Maximum zone-centre phonon frequency without LO shift, Poisson's ratio and Debye temperature for a set of crystals of space group R3m

I calculated the maximum zone-centre phonon frequency without LO shift, Poisson's ratio and Debye temperature of 8 crystals of space group R3m with CHGNet 0.3.0, using the chgnet package, and collected the results in the table below. Note on the mean atomic mass: it is derived from the formula, not from the calculations. I should point out that these calculations say nothing about whether every crystal listed can actually be made. Some are known only on paper.

```
crystal	mean atomic mass (u)	max. phonon at Γ, no LO shift (cm⁻¹)	Poisson's ratio	elastic Debye temperature (K)
MgCd2HgO4	64	515.3	0.4161	208.8
MgCd2CuO4	47	499.6	0.4048	258.7
LuCrFeO4	50	576.4	0.3905	309.8
MgCd2CoO4	47	494.6	0.3836	281.6
MgZnCd2O4	47	524.1	0.3813	293.8
Fe3SbO7	36	711.8	0.3772	320.6
Fe3AsO7	32	804.1	0.3522	380.0
NiBiO3	63	486.4	0.2802	316.6
```

Of all the crystals here, Fe3AsO7 has the highest Debye temperature (380.0 K) and MgCd2HgO4 the lowest Debye temperature (208.8 K). Most crystals with a higher Debye temperature come out with a lower Poisson's ratio. Compare LuCrFeO4 with MgCd2CoO4. With 309.8 K against 281.6 K, LuCrFeO4 has a higher Debye temperature, yet its Poisson's ratio of 0.3905 is higher than the 0.3836 of MgCd2CoO4. For Fe3SbO7 I get a Debye temperature of 320.6 K and for NiBiO3 one of 316.6 K, nearly the same. The Poisson's ratio, however, is 0.3772 for Fe3SbO7 and 0.2802 for NiBiO3. I split the table into the 4 crystals that contain cadmium and the others. The mean Debye temperature is 260.7 K for the first group and 331.8 K for the second.